This table holds the calculated mean nearest-neighbour distances of 9 crystals of four elements. The calculations were done in LAMMPS 22 Jul 2025 at the rigid-ion Morse level. The mean atomic mass is taken from the formula of each crystal rather than from the calculations.

```
crystal     structure  mean atomic mass (u)  mean nearest-neighbour distance (Å)
Si4GeSnO12         C2                    28                               1.6183
Ni4SiGeO8       F-43m                    33                               1.7924
Si2GeSnO8        Cmmm                    31                               1.8353
Mg2TiGeO6        C2/m                    27                               1.9456
SrCaGe2O6        Pmma                    37                               2.0406
SrCaTi2O6        Cmcm                    32                               2.0753
LiAlSn2O6      P4/mmm                    37                               2.1291
BaCaZr2O6        Imm2                    46                               2.1854
Ca2ZrSnO6       Fm-3m                    39                               2.1884
```

- Crystals with a larger mean nearest-neighbour distance mostly have a higher mean atomic mass as well.
- Mg2TiGeO6 and Ni4SiGeO8 go against this tendency. With a mean nearest-neighbour distance of 1.9456 Å, Mg2TiGeO6 is above Ni4SiGeO8 (1.7924 Å), while the mean atomic mass of Mg2TiGeO6, 27 u, is lower than that of Ni4SiGeO8, 33 u.
- Of all crystals here, Si4GeSnO12 comes out with the smallest mean nearest-neighbour distance, 1.6183 Å. At the other end is Ca2ZrSnO6, with 2.1884 Å.